Calculations with GPAW 26.7.0 at the PBE level have now been completed for 6 films with (100) faces that contain phosphorus, and the table gives their maximum atomic spin moment, surface energy and band gap.

<table>
<tr><th>crystal</th><th>crystal structure</th><th>film</th><th>max. spin moment of an atom (μB)</th><th>surface energy (J/m²)</th><th>band gap (eV)</th></tr>
<tr><td>BaFe2P2O8(100)</td><td>P-1</td><td>8.1 Å</td><td>3.5</td><td>0.4</td><td>0.4</td></tr>
<tr><td>KMnP(100)</td><td>P4/nmm</td><td>7.6 Å</td><td>2.8</td><td>0.7</td><td>0.0</td></tr>
<tr><td>NaMnP(100)</td><td>P4/nmm</td><td>7.5 Å</td><td>2.7</td><td>1.0</td><td>0.0</td></tr>
<tr><td>CaCo2P2(100)</td><td>I4/mmm</td><td>3.9 Å</td><td>0.0</td><td>1.3</td><td>0.0</td></tr>
<tr><td>CeRuPO(100)</td><td>P4/nmm</td><td>4.0 Å</td><td>0.4</td><td>1.4</td><td>0.0</td></tr>
<tr><td>MnP(100)</td><td>Pnma</td><td>5.2 Å</td><td>2.6</td><td>2.4</td><td>0.0</td></tr>
</table>

Ranked by surface energy, MnP(100) stands at the top with 2.4 J/m² and BaFe2P2O8(100) at the bottom with 0.4 J/m². Crystals with a larger maximum atomic spin moment mostly have a lower surface energy, though not in every case. For MnP(100) and CaCo2P2(100), things go the other way: MnP(100) leads in maximum atomic spin moment with 2.6 μB against 0.0 μB, but its surface energy is higher, at 2.4 J/m² compared with 1.3 J/m².